**Surface energy, ionisation energy and minimum direct gap computed for films with (100) faces that contain fluorine**

Below are the surface energy, ionisation energy and minimum direct gap of 14 films with (100) faces that contain fluorine. The calculations used PBE as implemented in VASP.

| crystal | crystal structure | film | surface energy (J/m²) | ionisation energy (eV) | minimum direct gap (eV) |
|---|---|---|---|---|---|
| BaCdSbF(100) | P4/nmm | 9.3 Å | 0.455 | 3.2 | 0.795 |
| BaZnPF(100) | P4/nmm | 8.3 Å | 0.547 | 3.8 | 1.192 |
| Na3HF2(100) | C2/m | 10.0 Å | 0.525 | 4.5 | 3.641 |
| Cs2PdI2F4(100) | C2/m | 4.4 Å | 0.115 | 5.3 | 0.807 |
| LiAgF2(100) | Pmn2_1 | 4.7 Å | 0.302 | 5.9 | 2.151 |
| BaClF(100) | P4/nmm | 11.1 Å | 0.393 | 6.1 | 4.960 |
| Mg3Br4F2(100) | I4/mmm | 3.9 Å | 0.259 | 6.8 | 2.425 |
| BaSrF4(100) | Pmn2_1 | 8.0 Å | 0.404 | 7.0 | 5.902 |
| Cd3Br4F2(100) | I4/mmm | 8.1 Å | 0.061 | 7.2 | 2.329 |
| RbAlF4(100) | P4/mbm | 7.8 Å | 0.362 | 7.4 | 5.850 |
| CaCdF4(100) | Pmmn | 3.9 Å | 0.449 | 7.4 | 4.055 |
| BiF3(100) | Pnma | 9.8 Å | 0.440 | 7.7 | 4.481 |
| MgZnF4(100) | P-42_1m | 9.5 Å | 0.527 | 8.9 | 4.542 |
| MgF2(100) | rutile | 7.0 Å | 0.668 | 9.5 | 6.460 |

Crystals with a larger minimum direct gap mostly have a higher ionisation energy as well. BaSrF4(100) and BiF3(100) go against this tendency. BaSrF4(100) has the larger minimum direct gap (5.902 eV against 4.481 eV), yet its ionisation energy is lower: 7.0 eV against 7.7 eV. MgF2(100) has the largest minimum direct gap in the table, 6.460 eV, and BaCdSbF(100) has the smallest minimum direct gap, 0.795 eV.